Calculated mean nearest-neighbour distance and density of crystals that contain gallium

For 15 crystals that contain gallium, the table reports mean nearest-neighbour distance and density as obtained from calculations with PBE. These calculations were carried out in VASP. Mean atomic masses are fixed by the composition. They do not depend on the calculations.

| crystal | structure | mean nearest-neighbour distance (Å) | density (g/cm³) | mean atomic mass (u) |
|---|---|---|---|---|
| GaP | zinc blende | 2.3840 | 4.0 | 50.35 |
| GaInCu2Se4 | Ama2 | 2.4498 | 5.4 | 78.44 |
| Ga3In2Sb5 | R3m | 2.7271 | 5.3 | 104.76 |
| Ga3Ag2 | P-3m1 | 2.7042 | 7.2 | 84.98 |
| AlGaIn2Se6 | R3 | 2.5844 | 5.5 | 80.02 |
| Al2Ga2SbAs3 | Cm | 2.5059 | 4.5 | 67.49 |
| GaCuPCl | R3m | 2.3044 | 3.9 | 49.92 |
| AlGa2In3N6 | P31m | 1.9862 | 6.0 | 49.58 |
| Ga5Sb3As2 | R3m | 2.5775 | 5.2 | 86.37 |
| GaIn4Sb5 | Cm | 2.8027 | 5.4 | 113.78 |
| GaPt6Bi | P4/mmm | 2.7893 | 18.0 | 181.15 |
| Ga4BiP3 | Amm2 | 2.4335 | 5.1 | 72.60 |
| Al2Ga3As4P | Cm | 2.4446 | 4.3 | 59.38 |
| ScGa2BN4 | Pm | 1.7969 | 4.9 | 31.41 |
| Ga3AsP2 | Cc | 2.3991 | 4.4 | 57.67 |

In most cases, a larger mean nearest-neighbour distance goes with a higher mean atomic mass. A counterexample is found in Ga3Ag2 and Ga5Sb3As2. With 2.7042 Å against 2.5775 Å, Ga3Ag2 has the larger mean nearest-neighbour distance. With 84.98 u against 86.37 u, its mean atomic mass is still lower than that of Ga5Sb3As2.